This table holds calculated elastic constant C11, elastic constant C33 and lattice parameter a for 7 crystals of space group P6_3mc. The calculations were done in SIESTA 5.4.2 at the PBE level.

```
crystal	C11 (GPa)	C33 (GPa)	a (Å)
NaCdP	90.81	30.3	4.376
NaSnP	72.12	38.6	3.950
NaHgP	98.25	42.6	4.373
SiPb3	40.92	47.5	4.662
Mg3Te2Se	55.04	56.1	4.503
LiRuN	259.00	83.6	3.203
Zn3Te2Se	86.80	97.9	4.270
```

The elastic constant C11 ranges from 40.92 GPa for SiPb3 to 259.00 GPa for LiRuN. There is a tendency for the elastic constant C11 to be lower when the lattice parameter a is larger. Compare NaCdP with NaSnP. The lattice parameter a of NaCdP is larger (4.376 Å against 3.950 Å), while its elastic constant C11 is higher (90.81 GPa against 72.12 GPa), contrary to the tendency.